Effective hole mass and Poisson's ratio for a set of crystals that contain antimony

The following values of effective hole mass and Poisson's ratio were computed for 7 crystals that contain antimony. All calculations were performed with PBEsol in VASP.

```
crystal       structure  hole mass (mₑ)  Poisson's ratio
ZrIrSb     half-Heusler           0.361             0.30
Ga3SbAsP             Cm           0.074             0.24
Na3Li3Sb2         P-6m2           0.316             0.28
LaNiSb     half-Heusler           0.261             0.30
AlB2Sb2As          P3m1           0.231             0.22
Al2GaSbP2          Imm2           0.233             0.27
Al4SbAs3           Amm2           0.221             0.27
```

For the 3 crystals that contain arsenic, the Poisson's ratio averages 0.24. The remaining crystals average 0.29. On the whole, a higher Poisson's ratio is accompanied by a larger effective hole mass, though some exceptions occur. An exception to this is found in Ga3SbAsP and AlB2Sb2As. The Poisson's ratio of Ga3SbAsP is higher (0.24 against 0.22), yet its effective hole mass is smaller, at 0.074 mₑ compared with 0.231 mₑ.